Here are elastic constant C12, Poisson's ratio and elastic constant C13 for 11 crystals of space group P3m1. None of these are measured. They were calculated with PET-MAD-S 1.6 in UPET.

```
crystal      C12 (GPa)  Poisson's ratio  C13 (GPa)
HfTiCN             131             0.25        103
ScAl5N6            114             0.29        105
AgAuPd2Sn          109             0.42         74
NaPdPtSb            81             0.41         54
Al3AsPN             63             0.29         57
Al3Ga3AsP5          51             0.25         33
MgCd5Se3S3          46             0.37         39
Si5Ge6Sn            45             0.26         37
BaZn2TeC            41             0.29         35
Cd5HgTe4Se2         34             0.38         29
K2Mg2SbP            22             0.27          6
```

Is elastic constant C13 related to Poisson's ratio in this table? Not in any clear way. 3 crystals here contain phosphorus. Their mean Poisson's ratio is 0.27. For the others, it is 0.33.